The mean nearest-neighbour distance and density of some crystals that contain aluminium

We calculated the mean nearest-neighbour distance and density of 10 crystals that contain aluminium with PBEsol. The calculations were run in Quantum ESPRESSO. The results are in the table. The mean atomic mass follows from the formula alone. It is not a result of the calculations.

```
crystal           mean nearest-neighbour distance (Å)  density (g/cm³)  mean atomic mass (u)
AlGaBi2 (R3m)                                    2.74              6.7                 128.7
AlCuPt2 (I-4m2)                                  2.65             14.4                 120.2
AlGaIn2As4 (I-4)                                 2.50              5.1                  78.3
AlGaSbP (Cm)                                     2.44              4.3                  62.4
Al3InP4 (I-42m)                                  2.39              3.1                  40.0
Sc2AlInN4 (P4mm)                                 2.13              5.5                  36.0
Al3GaP4 (Amm2)                                   2.36              2.8                  34.3
V6AlSiC4 (P-6m2)                                 2.11              5.4                  34.1
Al4Co (I4/m)                                     2.64              4.0                  33.4
AlCuO2 (P4mm)                                    1.93              4.9                  30.6
```

- Of all the crystals, AlGaBi2 has the largest mean nearest-neighbour distance (2.74 Å). AlCuO2 has the smallest mean nearest-neighbour distance (1.93 Å).
- There is a trend in the table. Crystals with a higher mean atomic mass tend to have a larger mean nearest-neighbour distance.
- An exception is Al3InP4. Its mean atomic mass is higher than that of Al4Co, at 40.0 u against 33.4 u. Its mean nearest-neighbour distance is smaller, though, at 2.39 Å against 2.64 Å.